### Ionisation energy, minimum direct gap and electron affinity of films that contain germanium

Using PBE0@PBE in GPAW, we computed the ionisation energy, minimum direct gap and electron affinity of 14 films that contain germanium. The table summarizes what came out. The structures used here were first relaxed with r2SCAN. The tabulated values were then calculated on those fixed structures.

| crystal | crystal structure | film | ionisation energy (eV) | minimum direct gap (eV) | electron affinity (eV) |
|---|---|---|---|---|---|
| CaGaGeH(11-20) | P3m1 | 8.3 Å | 4.6 | 1.9 | 2.9 |
| Si2Ge3Sn(010) | Imm2 | 6.1 Å, H-capped | 4.9 | 2.4 | 2.6 |
| SiGe5(010) | Imm2 | 12.1 Å, H-capped | 5.0 | 2.2 | 2.9 |
| SiGe(100) | Ama2 | 7.8 Å, H-capped | 5.2 | 2.4 | 2.8 |
| Ge6TeSe5(010) | Cm | 11.9 Å | 5.5 | 2.1 | 3.7 |
| GeSnSeS(11-20) | R3m | 6.0 Å | 5.6 | 2.4 | 3.7 |
| ZrGeTe4(110) | Cmc2_1 | 3.9 Å | 5.8 | 2.9 | 3.0 |
| Si5Ge(100) | Imm2 | 3.9 Å, H-capped | 5.8 | 3.6 | 2.3 |
| MgGeO2(001) | Pnma | 5.0 Å | 7.1 | 5.3 | 2.3 |
| Ge3N4(0001) | P6_3/m | 7.7 Å | 7.2 | 2.8 | 4.4 |
| Ge2N2O(110) | Cmc2_1 | 19.7 Å | 7.9 | 4.5 | 3.5 |
| Al2SiGeO7(010) | Cm | 11.8 Å | 8.8 | 5.7 | 3.2 |
| GeO2(0001) | P3_221 | 9.5 Å | 10.0 | 6.3 | 3.7 |
| SiGeO4(110) | C222_1 | 5.0 Å | 10.2 | 7.2 | 3.1 |

The minimum direct gap spans a range from 1.9 eV for CaGaGeH(11-20) up to 7.2 eV for SiGeO4(110). In most rows, a larger minimum direct gap is paired with a higher ionisation energy. Treat this as a tendency, not a rule. Si2Ge3Sn(010) and Ge6TeSe5(010) go against this tendency. The minimum direct gap of Si2Ge3Sn(010) (2.4 eV) is larger than that of Ge6TeSe5(010) (2.1 eV), yet its ionisation energy (4.9 eV) is lower than the ionisation energy of Ge6TeSe5(010) (5.5 eV). Splitting the table by whether the crystals contain oxygen gives a mean minimum direct gap of 5.8 eV for those 5 crystals and 2.5 eV for the rest.